## Calculated densities of states near the Fermi level of crystals of space group P4/mmm that contain tin

Calculations with PBEsol+SOC in VASP 6.6.1 give the densities of states near the Fermi level of the 7 crystals of space group P4/mmm that contain tin listed in the table below. Before these calculations were made, the structures were relaxed with PBEsol, a different method. Unlike the other columns, the mean atomic mass is not calculated but follows from the formula alone.

<table>
<tr><th>crystal</th><th>mean atomic mass (u)</th><th>DOS within 0.2 eV of the Fermi level (states/eV per atom)</th></tr>
<tr><td>Co2NiSn</td><td>73.82</td><td>1.3</td></tr>
<tr><td>NiPt2Sn</td><td>141.89</td><td>0.4</td></tr>
<tr><td>Co2AuSn</td><td>108.39</td><td>0.8</td></tr>
<tr><td>NiAu2Sn</td><td>142.84</td><td>0.6</td></tr>
<tr><td>NiPd2Sn</td><td>97.56</td><td>0.5</td></tr>
<tr><td>MnSn2</td><td>97.45</td><td>0.7</td></tr>
<tr><td>AuSn</td><td>157.84</td><td>0.4</td></tr>
</table>

Crystals with a higher density of states near the Fermi level tend to have a lower mean atomic mass, though the rule is not without exceptions. The tendency does not hold for Co2AuSn and NiPd2Sn. Here the crystal with the higher density of states near the Fermi level, Co2AuSn (0.8 states/eV per atom against 0.5 states/eV per atom), has the higher mean atomic mass: 108.39 u against 97.56 u.